## Calculated transverse speed of sound, elastic constant C13 and elastic constant C44 of crystals of two elements

The table below lists the transverse speed of sound, elastic constant C13 and elastic constant C44 of 8 crystals of two elements, as calculated with r2SCAN in the unnamed code.

| crystal | structure | transverse speed of sound (km/s) | C13 (GPa) | C44 (GPa) |
|---|---|---|---|---|
| CdTe | P3_221 | 1.7 | 36 | 19 |
| Ca2Sb | I4/mmm | 2.9 | 19 | 28 |
| VAu3 | P4/mmm | 1.6 | 130 | 51 |
| MgB2 | P6/mmm | 6.9 | 37 | 75 |
| AlN | wurtzite | 6.4 | 105 | 123 |
| LiNi8 | I4/mmm | 3.3 | 138 | 129 |
| RhRu3 | P-6m2 | 3.8 | 179 | 149 |
| MoB | I4_1/amd | 5.0 | 193 | 228 |

In general, a higher elastic constant C13 goes along with a higher elastic constant C44 in these crystals, with some exceptions. Not every pair fits the tendency. The elastic constant C13 of CdTe (36 GPa) is higher than that of Ca2Sb (19 GPa), but the elastic constant C44 of CdTe, 19 GPa, is lower than the 28 GPa found for Ca2Sb.